I computed the lattice parameter a and lattice parameter b for 7 crystals of space group Fmm2 that contain chlorine with PBEsol, using VASP, and collect the results in the following table. I obtained the mean atomic mass from the formula of each crystal, not from the calculations.

| crystal | a (Å) | mean atomic mass (u) | b (Å) |
|---|---|---|---|
| Cs2Ag2Br3Cl3 | 10.44 | 83 | 10.59 |
| Cs2Cu2Br3Cl3 | 10.09 | 74 | 10.63 |
| Cs2SnBr3Cl3 | 10.49 | 81 | 10.69 |
| Cs2TeBr3Cl3 | 10.60 | 82 | 10.72 |
| Rb2InAgBr3Cl3 | 10.30 | 74 | 10.86 |
| Cs2Au2Br3Cl3 | 10.71 | 101 | 10.92 |
| Na3SbAs2Cl2 | 9.11 | 51 | 11.98 |

In this table Cs2Au2Br3Cl3 has the largest lattice parameter a, 10.71 Å, and Na3SbAs2Cl2 the smallest, 9.11 Å. In most cases, the crystal with the larger lattice parameter a also has the higher mean atomic mass.

I note an exception in Cs2SnBr3Cl3 and Cs2Ag2Br3Cl3: Cs2SnBr3Cl3 has the larger lattice parameter a (10.49 Å, against 10.44 Å for Cs2Ag2Br3Cl3), while its mean atomic mass of 81 u is lower than the 83 u of Cs2Ag2Br3Cl3. In the series Cs2Cu2Br3Cl3 10.09 Å, Cs2Ag2Br3Cl3 10.44 Å, Cs2Au2Br3Cl3 10.71 Å, one element moves down its group and the lattice parameter a increases every time.